This file holds density and mean nearest-neighbour distance for 11 crystals that contain indium. The values come from r2SCAN+rVV10 calculations run in VASP. The mean atomic mass is not a calculated result. It follows from the formula.

| crystal | mean atomic mass (u) | density (g/cm³) | mean nearest-neighbour distance (Å) |
|---|---|---|---|
| InAuO2 (R-3m) | 86 | 9.7 | 2.08 |
| InBi2 (P6/mmm) | 178 | 9.6 | 3.27 |
| ZrIn3 (Cu3Au type) | 109 | 8.2 | 3.15 |
| In2BiSb3 (P-6m2) | 134 | 7.8 | 3.13 |
| YGaInN3 (Imm2) | 53 | 7.1 | 2.21 |
| In4AsN3 (P-43m) | 72 | 6.6 | 2.25 |
| In4GeC2 (R3m) | 79 | 6.4 | 2.40 |
| In2IN (P-6m2) | 93 | 5.5 | 2.58 |
| Sc2AlInN4 (Pmm2) | 36 | 5.4 | 2.17 |
| InSe (P6_3/mmc) | 97 | 5.4 | 2.65 |
| InBAsP (R3m) | 58 | 5.3 | 2.14 |

As a rule of thumb, a larger mean nearest-neighbour distance comes with a higher mean atomic mass in this table. Some crystals do not follow it. One exception is YGaInN3. It has a larger mean nearest-neighbour distance than InAuO2 (2.21 Å against 2.08 Å), but its mean atomic mass is lower (53 u against 86 u). InBi2 has the largest mean nearest-neighbour distance in the table, 3.27 Å. InAuO2 has the smallest mean nearest-neighbour distance, 2.08 Å.

Some of these crystals exist only on paper. The calculations do not show which ones can be made.